**Crystals of four elements: computed net spin moments per atom**

The following net spin moments per atom of 8 crystals of four elements were calculated with CP2K at the PBE level. Structures used here come from an earlier relaxation with PBEsol. The mean atomic mass needs no calculation of the crystal and is derived from the formula alone.

| crystal | mean atomic mass (u) | net moment per atom (μB) |
|---|---|---|
| Ba2FeMoO6 (Fm-3m) | 52.24 | 0.40 |
| HfTiCrN3 (P3m1) | 53.40 | 0.00 |
| Sr2MnPbO6 (P-3m1) | 53.34 | 0.30 |
| La3Al2FeO9 (P4/mmm) | 44.70 | 0.16 |
| V6Ge7Pb2C (P3m1) | 77.53 | 0.00 |
| Ru2Ge3SnO9 (P4/mmm) | 45.52 | 0.00 |
| SrCaRu2O6 (I-42m) | 42.58 | 0.00 |
| Fe6Ni3IrRu2 (Cmmm) | 75.46 | 1.47 |

Sorting by mean atomic mass does not bring the net spin moments per atom into any clear order. Averaged over the 3 crystals that contain iron, the net spin moment per atom is 0.68 μB, compared with 0.06 μB for the rest.